**Calculated volume per atom and density for crystals of two elements**

The volume per atom and density given here for 11 crystals of two elements were obtained by calculation, using RPBE+D4 as implemented in GPAW. The mean atomic mass needs no calculation. It is given by the formula of each crystal.

| crystal | volume per atom (Å³) | density (g/cm³) | mean atomic mass (u) |
|---|---|---|---|
| ScF3 (ReO3 type) | 16.7 | 2.53 | 25 |
| GaF (zinc blende) | 22.1 | 3.33 | 44 |
| GaF (CsCl type) | 14.9 | 4.95 | 44 |
| ZrS (rock salt) | 17.3 | 5.93 | 62 |
| GaN (wurtzite) | 11.7 | 5.95 | 42 |
| YSb (rock salt) | 28.7 | 6.10 | 105 |
| ScGa3 (Cu3Au type) | 16.3 | 6.48 | 64 |
| CuO (WC type) | 9.6 | 6.89 | 40 |
| TaS2 (CdI2 type) | 18.3 | 7.40 | 82 |
| PtSe2 (CdI2 type) | 19.2 | 10.18 | 118 |
| WC (WC type) | 10.2 | 15.89 | 98 |

As a general tendency, the mean atomic mass is higher where the density is higher. Not every pair follows the trend. CuO, whose density is higher than that of ZrS (6.89 g/cm³ versus 5.93 g/cm³), has a mean atomic mass of 40 u, which is lower than the 62 u found for ZrS. Although the atoms of ZrS are heavier, ZrS has the lower density. This is because each atom occupies more space: 17.3 Å³, compared with 9.6 Å³ in CuO. Likewise, TaS2 has a higher density than YSb (7.40 g/cm³ and 6.10 g/cm³), yet the mean atomic mass of TaS2 (82 u) is lower than the mean atomic mass of YSb (105 u). In YSb the volume per atom is 28.7 Å³, while in TaS2 it is 18.3 Å³. This larger volume is why YSb is the less dense of the two, despite its heavier atoms. The density ranges from 2.53 g/cm³ for ScF3 to 15.89 g/cm³ for WC.